### Calculated distance to the site's neighbours and change in volume per atom of point defects in crystals that contain molybdenum

The table below lists the distance to the site's neighbours and change in volume per atom of 15 point defects in crystals that contain molybdenum, all calculated with PBE in VASP 6.6.1.

| crystal | crystal structure | defect | mean distance to neighbours (Å) | change in volume (%) |
|---|---|---|---|---|
| W2MoN3 | P3m1 | 25% Zr | 2.105 | 4.82 |
| MoSi2 | P6_222 | Nb-doped, cell of 27 atoms | 2.650 | 0.91 |
| MoN | P6_3mc | B-doped, cell of 32 atoms | 2.188 | 0.61 |
| W3Mo5 | Pmmm | 16.7% Nb | 2.760 | 0.50 |
| Co6WMo | P-6m2 | 16.7% Ni | 2.538 | 0.39 |
| Mo | bcc | Au-doped, cell of 32 atoms | 2.816 | 0.37 |
| Ta2NbMo4 | Fmm2 | 25% W | 2.969 | 0.23 |
| CuIrMo6 | P4/mmm | 8.33% W | 2.795 | 0.18 |
| NbAl10Mo | P312 | Ga-doped, cell of 36 atoms | 2.825 | 0.15 |
| GaMo3 | Pm-3n | 12.5% Zn | 2.772 | 0.01 |
| Pt2MoSi3 | Pmc2_1 | Zn-doped, cell of 24 atoms | 2.558 | -0.03 |
| W3MoO12 | Pmm2 | V-doped, cell of 32 atoms | 1.836 | -0.33 |
| MoSi7C8 | R3m | 3.12% N | 1.930 | -0.35 |
| TaMoN | P4/nmm | 12.5% W | 2.211 | -0.43 |
| TlMo3Te3 | P6_3/m | 16.7% Se | 2.675 | -1.60 |

Of the crystals listed, Ta2NbMo4 with 25% W has the largest distance to the site's neighbours (2.969 Å) and V-doped W3MoO12 the smallest (1.836 Å). Sorting the crystals by change in volume per atom does not bring any clear order to the distance to the site's neighbours. Averaged over the 3 crystals that contain nitrogen, the distance to the site's neighbours is 2.168 Å. For the remaining crystals it is 2.594 Å.